## Table: effective electron mass and band gap of crystals that contain cadmium

I've put the effective electron mass and band gap of 10 crystals that contain cadmium into the table below. The figures come from HSE06 calculations run in VASP. The mean atomic masses come straight from the chemical formulae rather than from the calculations.

| crystal | electron mass (mₑ) | mean atomic mass (u) | band gap (eV) |
|---|---|---|---|
| RbCdF3 (cubic perovskite) | 0.443 | 51.0 | 5.18 |
| CdSnO3 (R3c) | 0.206 | 55.8 | 2.51 |
| CsCdF3 (cubic perovskite) | 0.420 | 60.5 | 5.33 |
| ZnInCdCuS4 (I-4) | 0.171 | 60.5 | 1.81 |
| CdS (zinc blende) | 0.168 | 72.2 | 2.13 |
| Al2GaCd3As3Se3 (Cm) | 0.102 | 76.9 | 1.69 |
| CdAu2SnS4 (I-42m) | 0.057 | 94.2 | 0.31 |
| MgZnCd2Te4 (Pm) | 0.127 | 103.1 | 1.94 |
| AlGa2Cd3Sb3Te3 (Cm) | 0.063 | 104.3 | 0.96 |
| CdHg2Se3 (Cmc2_1) | 0.040 | 125.1 | 0.46 |

RbCdF3 has the largest effective electron mass in the table, at 0.443 mₑ, and CdHg2Se3 the smallest, at 0.040 mₑ. The table suggests that the effective electron mass tends to be larger in crystals whose band gap is larger, at least as a rule. Take CsCdF3 and RbCdF3, which do not fit: the band gap of CsCdF3 is larger (5.33 eV, against 5.18 eV for RbCdF3), whilst its effective electron mass is smaller (0.420 mₑ, against 0.443 mₑ).